The table below lists the mean nearest-neighbour distance, formation energy and density of 12 crystals that contain silicon, calculated with RPBE in SIESTA. Unlike the other columns, the mean atomic mass is taken from the formula rather than from the calculations.

```
crystal           mean nearest-neighbour distance (Å)  formation energy (eV/atom)  density (g/cm³)  mean atomic mass (u)
SiGeO4 (P2_1)                                    1.70                     -1.8969              3.0                    27
SiC (C2/c)                                       1.80                      0.4581              3.0                    20
Zn2SiO4 (spinel)                                 1.82                     -1.7788              5.1                    32
TaSiC2 (P-4m2)                                   1.99                      0.1651              7.6                    58
SiC (WC type)                                    2.11                      1.0751              3.6                    20
VNi3Si8 (Cmmm)                                   2.38                     -0.1515              4.4                    38
Ni3PdPt4Si8 (Pm)                                 2.39                     -0.5323              9.2                    80
SiSn (C2/c)                                      2.53                      0.1160              4.3                    73
SiGe2Pb (Cm)                                     2.56                      0.1886              5.5                    95
V2SiGe3 (Amm2)                                   2.65                     -0.1143              6.5                    58
ZrHfSiGe (Pm)                                    2.67                     -0.7474              8.3                    93
Mo2SiGe3 (Amm2)                                  2.69                     -0.1327              7.9                    73
```

On the whole, density increases along with mean atomic mass: where the mean atomic mass is higher, the density is usually higher too. Exceptions exist, such as SiGe2Pb compared with Mo2SiGe3. The mean atomic mass of SiGe2Pb (95 u) is higher than that of Mo2SiGe3 (73 u), but its density (5.5 g/cm³) is lower than 7.9 g/cm³. For SiGe2Pb, the mean atomic mass is higher than for Mo2SiGe3, yet the density is lower. This follows from the volumes per atom, 28.525 Å³ for SiGe2Pb against 15.411 Å³ for Mo2SiGe3: density is mean atomic mass divided by volume per atom, and the volume ratio exceeds the mass ratio.